For 7 films with (001) faces, the minimum direct gap and electron affinity were calculated with optB86b-vdW, using VASP, and are listed in the table. Structural relaxation was done beforehand, with r2SCAN.

```
crystal      crystal structure    film  minimum direct gap (eV)  electron affinity (eV)
PbF2(001)             P4_12_12  10.0 Å                      4.1                     2.5
Ta2O5(001)                C2/c   8.0 Å                      3.1                     5.5
TiO2(001)                 Pnma  18.0 Å                      2.7                     4.2
SrWO4(001)              I4_1/a  11.8 Å                      4.3                     3.1
BiVO4(001)              I4_1/a   8.7 Å                      2.0                     5.4
TaInO4(001)               P2/c  10.3 Å                      2.8                     4.1
BaO2(001)               I4/mmm  16.9 Å                      2.4                     2.2
```

At 4.3 eV, the minimum direct gap of SrWO4(001) is the largest in the set. At the other end is BiVO4(001), with 2.0 eV. Across these entries, the electron affinity and the minimum direct gap vary without an evident pattern between them. The crystals Ta2O5(001) and BiVO4(001) have nearly the same electron affinity (5.5 eV and 5.4 eV), but clearly different values of the minimum direct gap: 3.1 eV and 2.0 eV.